# Mean nearest-neighbour distance and surface energy computed for films with (001) faces

Calculated mean nearest-neighbour distance and surface energy of 9 films with (001) faces (RPBE, SIESTA).

```
crystal,crystal structure,film,mean nearest-neighbour distance (Å),surface energy (J/m²)
ZrN(001),rock salt,6.9 Å,2.2469,1.30
LuN(001),rock salt,11.9 Å,2.3469,1.12
Ti2N(001),rutile,6.1 Å,1.9977,2.55
InN(001),rock salt,9.4 Å,2.3599,0.70
ZnP2O6(001),C2/c,4.7 Å,1.5865,0.71
Ti7C2N5(001),C2/m,13.2 Å,2.0563,2.02
NiSi(001),Pmmn,14.0 Å,2.3794,1.81
VO2(001),P4_2/mnm,5.7 Å,1.7854,0.77
TiNiSi2(001),Pmmn,14.5 Å,2.4012,1.13
```

The surface energy does not follow the mean nearest-neighbour distance in any clear way here. With mean nearest-neighbour distance values of 2.3599 Å and 2.3794 Å, InN(001) and NiSi(001) are close, yet their surface energy differs clearly: 0.70 J/m² against 1.81 J/m².